# Formation energy and band gap for a set of crystals that contain oxygen

The formation energy and band gap of 13 crystals that contain oxygen were calculated with Quantum ESPRESSO at the PBE level and are collected in the table. As is usual with PBE, the calculated band gaps tend to be smaller than measured.

```
crystal    structure  formation energy (eV/atom)  band gap (eV)
LuY3O6            R3                     −3.5478          4.560
La3YO6            Pm                     −3.4044          3.839
La2YAlO6         R-3                     −3.2987          4.250
CaLa2TiO6        R-3                     −3.2597          3.208
ScTiO3          R-3c                     −3.0128          0.000
YNbO4           Cmmm                     −3.0103          2.281
ZrHfTa2O8      P-4m2                     −2.8413          0.000
Ba2LaRuO6        R-3                     −2.3791          0.339
TiRuO3           R-3                     −1.8420          0.181
BaSrO4          I422                     −1.6551          2.457
TiRuPb2O6     P4/mmm                     −1.6117          0.000
Mn2SbAsO6        R3m                     −1.3572          0.000
MgZnCd4O6         Cm                     −1.3180          0.258
```

In most cases a crystal with a higher formation energy has a smaller band gap. The tendency does not hold for BaSrO4 against ScTiO3: the formation energy is higher for BaSrO4 (−1.6551 eV/atom against −3.0128 eV/atom), whereas its band gap is larger (2.457 eV against 0.000 eV). A second case of this kind involves MgZnCd4O6 and ZrHfTa2O8: with a formation energy of −1.3180 eV/atom against −2.8413 eV/atom, MgZnCd4O6 has the higher formation energy of the two, but a band gap of 0.258 eV, which is larger than the 0.000 eV found for ZrHfTa2O8. Splitting the table, the 4 crystals that contain yttrium give a mean band gap of 3.732 eV, the remainder 0.716 eV. Although their formation energies are close, at −3.0128 eV/atom for ScTiO3 and −3.0103 eV/atom for YNbO4, the band gaps differ clearly: 0.000 eV against 2.281 eV.